Point defects in crystals that contain platinum and their distance to the site's neighbours, density of states near the Fermi level and change in volume per atom

So what's in the table: 11 point defects in crystals that contain platinum, with distance to the site's neighbours, density of states near the Fermi level and change in volume per atom for each, worked out using PBE in VASP 6.6.1.

```json
[
  {"crystal": "TiNiPt2Si4", "crystal structure": "Pm", "defect": "12.5% Al", "mean distance to neighbours (Å)": 2.602, "DOS within 0.4 eV of the Fermi level (states/eV per atom)": 0.492, "change in volume (%)": 0.8},
  {"crystal": "PdPt3Si4", "crystal structure": "Pm", "defect": "Co-doped, cell of 32 atoms", "mean distance to neighbours (Å)": 2.604, "DOS within 0.4 eV of the Fermi level (states/eV per atom)": 0.271, "change in volume (%)": -1.5},
  {"crystal": "TiPtSi2", "crystal structure": "Pmn2_1", "defect": "25% Ge", "mean distance to neighbours (Å)": 2.639, "DOS within 0.4 eV of the Fermi level (states/eV per atom)": 0.440, "change in volume (%)": 2.1},
  {"crystal": "Ni3PtSi4", "crystal structure": "Pmc2_1", "defect": "6.25% Sn", "mean distance to neighbours (Å)": 2.662, "DOS within 0.4 eV of the Fermi level (states/eV per atom)": 0.283, "change in volume (%)": 2.3},
  {"crystal": "PdPtSi2", "crystal structure": "Cc", "defect": "6.25% Ga", "mean distance to neighbours (Å)": 2.664, "DOS within 0.4 eV of the Fermi level (states/eV per atom)": 0.254, "change in volume (%)": 0.3},
  {"crystal": "ZnPt", "crystal structure": "P4/mmm", "defect": "6.25% Pd", "mean distance to neighbours (Å)": 2.754, "DOS within 0.4 eV of the Fermi level (states/eV per atom)": 0.239, "change in volume (%)": -0.2},
  {"crystal": "Pt4Ir", "crystal structure": "I4/m", "defect": "6.25% Ga", "mean distance to neighbours (Å)": 2.768, "DOS within 0.4 eV of the Fermi level (states/eV per atom)": 1.289, "change in volume (%)": -0.3},
  {"crystal": "Pt3W", "crystal structure": "I4/mmm", "defect": "20% Re", "mean distance to neighbours (Å)": 2.798, "DOS within 0.4 eV of the Fermi level (states/eV per atom)": 0.703, "change in volume (%)": -0.3},
  {"crystal": "In3Pt2Sn", "crystal structure": "R3m", "defect": "16.7% Ag", "mean distance to neighbours (Å)": 2.800, "DOS within 0.4 eV of the Fermi level (states/eV per atom)": 0.376, "change in volume (%)": -1.7},
  {"crystal": "InCuPt2", "crystal structure": "P4/mmm", "defect": "12.5% Sn", "mean distance to neighbours (Å)": 2.822, "DOS within 0.4 eV of the Fermi level (states/eV per atom)": 0.279, "change in volume (%)": 0.1},
  {"crystal": "Al4CuPt", "crystal structure": "I422", "defect": "Pb-doped, cell of 24 atoms", "mean distance to neighbours (Å)": 3.134, "DOS within 0.4 eV of the Fermi level (states/eV per atom)": 0.370, "change in volume (%)": 3.3}
]
```

If you try to line up density of states near the Fermi level against change in volume per atom here, no pattern really shows up. With density of states near the Fermi level at 0.376 states/eV per atom and 0.370 states/eV per atom, In3Pt2Sn with 16.7% Ag and Pb-doped Al4CuPt are practically twins there, but not in change in volume per atom, where they have -1.7 % and 3.3 %.